Table of volume per atom and density, crystals that contain indium

The table lists 11 crystals that contain indium with their volume per atom and density, calculated with r2SCAN in the unnamed code. The mean atomic mass requires no calculation beyond the formula.

| crystal | volume per atom (Å³) | mean atomic mass (u) | density (g/cm³) |
|---|---|---|---|
| In2TeS2 (I4_1md) | 32.2 | 84.27 | 4.3 |
| InS (wurtzite) | 27.6 | 73.44 | 4.4 |
| Al3GaIn2As6 (C2/m) | 20.1 | 69.15 | 5.7 |
| In4BiSb3 (P-43m) | 36.0 | 129.19 | 6.0 |
| AlIn2N3 (P3m1) | 13.8 | 49.77 | 6.0 |
| YGaIn2N4 (Cm) | 15.1 | 55.54 | 6.1 |
| Ga5InN6 (Cm) | 12.0 | 45.62 | 6.3 |
| Ga2InN3 (I-4m2) | 12.7 | 49.38 | 6.5 |
| InAlN2 (R-3m) | 10.4 | 42.45 | 6.8 |
| In2Ni4CuAg (Pm) | 13.7 | 79.48 | 9.7 |
| Ta3In5 (Im-3m) | 20.1 | 139.62 | 11.6 |

The volume per atom of In4BiSb3, 36.0 Å³, is the largest volume per atom in the table. At the other end stands InAlN2 with 10.4 Å³. Crystals with a higher mean atomic mass mostly have a larger volume per atom as well. Against the tendency, the volume per atom of In2Ni4CuAg is smaller than that of Al3GaIn2As6 (13.7 Å³ against 20.1 Å³), although In2Ni4CuAg has the higher mean atomic mass (79.48 u against 69.15 u). Ta3In5 and In2TeS2 likewise depart from the tendency. The mean atomic mass of Ta3In5 is higher (139.62 u against 84.27 u), but its volume per atom, at 20.1 Å³, is smaller than the 32.2 Å³ of In2TeS2. Averaged over the 5 crystals that contain nitrogen, the volume per atom is 12.8 Å³. Over the remaining crystals it is 25.0 Å³.